For this report I calculated the gap between filled and empty levels, outward shift of the neighbours and defect formation energy of 8 point defects in crystals that contain oxygen, using PBEsol in VASP, and the results are gathered in the table below.

```
crystal     crystal structure                                             defect  gap between filled and empty levels (eV)  mean outward shift of neighbours (Å)  defect formation energy (eV)
Mg3ZnO4                  R-3m                Mg-on-Zn antisite, cell of 32 atoms                                     3.476                                -0.023                        -2.919
ScAlO3                    R3c                        O vacancy, cell of 39 atoms                                     1.839                                -0.012                         6.663
Ta2NbSbO10                 Cm          O vacancy (site 1 of 8), cell of 27 atoms                                     2.277                                -0.009                         2.057
ZrTi3O8                    Cm  Zr-on-Ti antisite (site 2 of 3), cell of 36 atoms                                     2.400                                 0.095                        -1.003
Mg4ZnCdO6               P-3m1  Cd-on-Mg antisite (site 2 of 2), cell of 48 atoms                                     1.778                                 0.122                         4.124
MgZn4O5                    Cm         Zn vacancy (site 1 of 4), cell of 29 atoms                                     0.000                                 0.202                         5.670
MgO                  wurtzite                       Mg vacancy, cell of 47 atoms                                     0.000                                 0.233                         3.537
MgZnO2                     Cm         Mg vacancy (site 2 of 3), cell of 35 atoms                                     0.000                                 0.238                         8.439
```

Crystals whose outward shift of the neighbours is larger mostly turn out to have a smaller gap between filled and empty levels. The Zr-on-Ti antisite in ZrTi3O8 goes against this. Its outward shift of the neighbours is larger than that of the O vacancy in ScAlO3 (0.095 Å against -0.012 Å), yet its gap between filled and empty levels is larger (2.400 eV against 1.839 eV).

Each defect is neutral, and its energy is calculated for atoms exchanged with the pure elements.